**Crystals of space group Cm: calculated effective electron mass and minimum direct gap**

The values in the table were obtained from LAK calculations in VASP 6.6.1 and cover the effective electron mass and minimum direct gap of 16 crystals of space group Cm. All structures used here had first been relaxed with PBE. The mean atomic mass was taken from the chemical formula and was not calculated.

| crystal | electron mass (mₑ) | minimum direct gap (eV) | mean atomic mass (u) |
|---|---|---|---|
| CaMgC4 | 0.5 | 3.492 | 19 |
| Al3InO6 | 0.4 | 3.471 | 29 |
| ScAlGa2O6 | 0.4 | 3.649 | 31 |
| MgZn2O3 | 0.3 | 2.078 | 34 |
| Mg3Zn2CdO6 | 0.3 | 1.982 | 34 |
| Sc3InO6 | 0.6 | 4.384 | 35 |
| AlGa2InO6 | 0.3 | 3.083 | 38 |
| AlGa5N6 | 0.2 | 2.886 | 38 |
| Ga3InO6 | 0.2 | 2.203 | 42 |
| LuAlGa2O6 | 0.3 | 3.557 | 44 |
| Al4In4P7N | 0.2 | 0.518 | 50 |
| Al2BSbAs2 | 0.3 | 0.623 | 56 |
| HfGeSn2N4 | 0.5 | 2.039 | 68 |
| Al2Ga2InAs5 | 0.1 | 1.385 | 68 |
| Al2InSbAs2 | 0.1 | 1.430 | 73 |
| AlGaIn3As5 | 0.1 | 0.784 | 82 |

The largest minimum direct gap in the table was found for Sc3InO6 (4.384 eV), the smallest minimum direct gap for Al4In4P7N (0.518 eV). Across the table, the minimum direct gap was generally smaller for crystals whose mean atomic mass was higher.

Comparing LuAlGa2O6 with MgZn2O3 went against the tendency: the mean atomic mass of LuAlGa2O6 was higher (44 u against 34 u), yet its minimum direct gap was larger (3.557 eV against 2.078 eV). Among the crystals in the table, 4 contain arsenic. Their mean minimum direct gap came to 1.055 eV, while the remaining crystals averaged 2.779 eV.